Change in volume per atom and distance to the site's neighbours of point defects in crystals that contain molybdenum

The table lists the change in volume per atom and distance to the site's neighbours of 12 point defects in crystals that contain molybdenum, calculated with rev-vdW-DF2 in Quantum ESPRESSO.

| crystal | crystal structure | defect | change in volume (%) | mean distance to neighbours (Å) |
|---|---|---|---|---|
| MoTeSe | P-6m2 | 25% As, −0.75% biaxial strain in the (0001) plane | -1.4 | 2.56 |
| Mo4Te7Se | P3m1 | 4.76% Sb | -1.2 | 2.74 |
| TaMoO4 | P-6m2 | Ga-doped, cell of 24 atoms | 0.3 | 2.08 |
| WMoSeS3 | P3m1 | Nb-doped, cell of 24 atoms | 0.2 | 2.45 |
| Ti3MoTe4Se4 | P3m1 | 25% Bi | -0.1 | 3.06 |
| ZrMoTe2Se2 | P3m1 | 25% Sb | 0.1 | 3.05 |
| TiMoSe2S2 | P3m1 | 12.5% As | 0.1 | 2.55 |
| WMo3Te4S4 | P3m1 | Br-doped, cell of 36 atoms | -0.9 | 2.62 |
| TaMoTe2S2 | P-6m2 | Sc-doped, cell of 24 atoms | 2.2 | 2.57 |
| Mo4Se7S | Pm | Cl-doped, cell of 24 atoms | -0.9 | 2.53 |
| NbMoTe4 | P-6m2 | 6.25% Sb, +2.4% biaxial strain in the (0001) plane | -0.5 | 2.77 |
| WMo2Se2S4 | P3m1 | As-doped, cell of 36 atoms | -1.0 | 2.55 |

No consistent trend connects the distances to the site's neighbours to the changes in volume per atom in this set.